# Table of substitution energy and density of states near the Fermi level for point defects in crystals that contain carbon

Below are substitution energy and density of states near the Fermi level for 8 point defects in crystals that contain carbon. Every value is a calculated result. The calculations used PBEsol and were run in VASP 6.6.1.

```
crystal,crystal structure,defect,substitution energy (eV),DOS within 0.4 eV of the Fermi level (states/eV per atom)
Ta2W2CN3,P3m1,"Se-doped, cell of 32 atoms",4.810,0.278
NbC,rock salt,"Mo-doped, cell of 32 atoms",1.360,0.369
Re2C,P6_3/mmc,"S-doped, cell of 24 atoms",1.169,0.276
ZrNb3C4,R-3m,"Ti-doped, cell of 32 atoms",0.185,0.336
Zn2C,rutile,"Li-doped, cell of 24 atoms",-0.631,0.147
SnGeSiC,R3m,"B-doped, cell of 28 atoms",-0.812,0.102
Si5Ge5SnC,Pm,"Al-doped, cell of 24 atoms",-0.965,0.118
Zr3CN2,I4/mmm,"O-doped, cell of 30 atoms",-1.689,0.256
```

The density of states near the Fermi level and the substitution energy mostly rise together. Where the density of states near the Fermi level is higher, the substitution energy is usually higher too. The tendency does not hold for every pair. For O-doped Zr3CN2, the density of states near the Fermi level is higher than for B-doped SnGeSiC (0.256 states/eV per atom and 0.102 states/eV per atom), but the substitution energy is lower (−1.689 eV and −0.812 eV). The highest substitution energy in the table is that of Se-doped Ta2W2CN3, 4.810 eV. The lowest is that of O-doped Zr3CN2, −1.689 eV. All defects are treated as neutral. The defect energies assume that atoms are exchanged with the pure elements.